### Results for point defects in crystals that contain oxygen: maximum atomic spin moment and maximum gap near the Fermi level

Calculated maximum atomic spin moment and maximum gap near the Fermi level are given for 12 point defects in crystals that contain oxygen. The calculations used PBEsol and were run in GPAW. The crystal structures had been relaxed with PBE before these calculations.

```json
[
  {"crystal": "MnSO4", "crystal structure": "Cmcm", "defect": "Mn vacancy, cell of 35 atoms", "max. spin moment of an atom (μB)": 4.334, "max. gap near the Fermi level (eV)": 0.9},
  {"crystal": "Si2GeO6", "crystal structure": "C2", "defect": "In-doped, cell of 36 atoms", "max. spin moment of an atom (μB)": 0.089, "max. gap near the Fermi level (eV)": 4.0},
  {"crystal": "Na2CuAgO4", "crystal structure": "P-1", "defect": "N-doped, cell of 24 atoms", "max. spin moment of an atom (μB)": 0.299, "max. gap near the Fermi level (eV)": 0.6},
  {"crystal": "Ga4GeO8", "crystal structure": "C2/m", "defect": "Zn-doped, cell of 26 atoms", "max. spin moment of an atom (μB)": 0.115, "max. gap near the Fermi level (eV)": 1.9},
  {"crystal": "Ba2I2O", "crystal structure": "Ibam", "defect": "25% Se", "max. spin moment of an atom (μB)": 0.294, "max. gap near the Fermi level (eV)": 2.5},
  {"crystal": "BaBe3O4", "crystal structure": "P-62c", "defect": "Cl-doped, cell of 64 atoms", "max. spin moment of an atom (μB)": 0.030, "max. gap near the Fermi level (eV)": 3.4},
  {"crystal": "ZrCd2O4", "crystal structure": "spinel", "defect": "Zr vacancy, cell of 27 atoms", "max. spin moment of an atom (μB)": 0.468, "max. gap near the Fermi level (eV)": 1.5},
  {"crystal": "LiIO3", "crystal structure": "P6_3", "defect": "I vacancy, cell of 29 atoms", "max. spin moment of an atom (μB)": 0.268, "max. gap near the Fermi level (eV)": 1.8},
  {"crystal": "Al3GaO6", "crystal structure": "R3", "defect": "Al vacancy (site 3 of 3), cell of 69 atoms", "max. spin moment of an atom (μB)": 0.232, "max. gap near the Fermi level (eV)": 4.2},
  {"crystal": "WMoO6", "crystal structure": "P4mm", "defect": "O interstitial, cell of 33 atoms", "max. spin moment of an atom (μB)": 1.052, "max. gap near the Fermi level (eV)": 0.3},
  {"crystal": "Si3SnO8", "crystal structure": "P2/m", "defect": "6.25% N", "max. spin moment of an atom (μB)": 0.282, "max. gap near the Fermi level (eV)": 1.8},
  {"crystal": "SnSiO4", "crystal structure": "P2", "defect": "In-doped, cell of 36 atoms", "max. spin moment of an atom (μB)": 0.106, "max. gap near the Fermi level (eV)": 2.4}
]
```

There is a tendency for the maximum atomic spin moment to be smaller in crystals whose maximum gap near the Fermi level is larger, with some exceptions. A counterexample is Ba2I2O with 25% Se against Zn-doped Ga4GeO8: its maximum gap near the Fermi level is larger (2.5 eV against 1.9 eV), but its maximum atomic spin moment of 0.294 μB is larger than the 0.115 μB of Zn-doped Ga4GeO8. The Mn vacancy in MnSO4 has the largest maximum atomic spin moment in this set (4.334 μB). The smallest value is that of Cl-doped BaBe3O4 (0.030 μB).